## Crystals of four elements and their computed minimum direct gap, density and mean nearest-neighbour distance

For 10 crystals of four elements, the following table gives the minimum direct gap, density and mean nearest-neighbour distance. These values come from calculations with revPBE, carried out in SIESTA 5.4.2. The mean atomic mass requires no calculation of the crystal at all, since it follows from the formula.

| crystal | structure | minimum direct gap (eV) | mean atomic mass (u) | density (g/cm³) | mean nearest-neighbour distance (Å) |
|---|---|---|---|---|---|
| CaTi2PbO6 | P4/mmm | 1.985 | 43.90 | 5.905 | 2.1249 |
| BaCaTi2O6 | P4/mmm | 1.983 | 36.91 | 4.864 | 2.1335 |
| SrTi2PbO6 | P4/mmm | 1.681 | 48.65 | 6.407 | 2.1532 |
| Sr2ZrSnO6 | P4/mmm | 2.266 | 48.12 | 5.464 | 2.2529 |
| BaCuOF | P4/nmm | 0.437 | 58.97 | 5.992 | 2.4359 |
| Zn5Te2Se2S | R3m | 0.606 | 77.21 | 4.956 | 2.5081 |
| InCuPI | I2_12_12_1 | 0.359 | 84.06 | 4.691 | 2.5212 |
| CdSnSeS | Pmm2 | 1.173 | 85.54 | 4.233 | 2.7182 |
| Pb3TeSeS | Imm2 | 0.608 | 143.37 | 7.464 | 3.0918 |
| Na2YAuI6 | Fm-3m | 1.838 | 109.33 | 4.175 | 3.2516 |

On the whole, the mean atomic mass and the mean nearest-neighbour distance rise together: where the mean atomic mass is higher, the mean nearest-neighbour distance is mostly larger too, with some exceptions. Compare CaTi2PbO6 with BaCaTi2O6: CaTi2PbO6 has the higher mean atomic mass, 43.90 u against 36.91 u, while its mean nearest-neighbour distance of 2.1249 Å is smaller than the 2.1335 Å of BaCaTi2O6. Of all the crystals in the table, Na2YAuI6 has the largest mean nearest-neighbour distance, at 3.2516 Å, whereas CaTi2PbO6 has the smallest mean nearest-neighbour distance, at 2.1249 Å.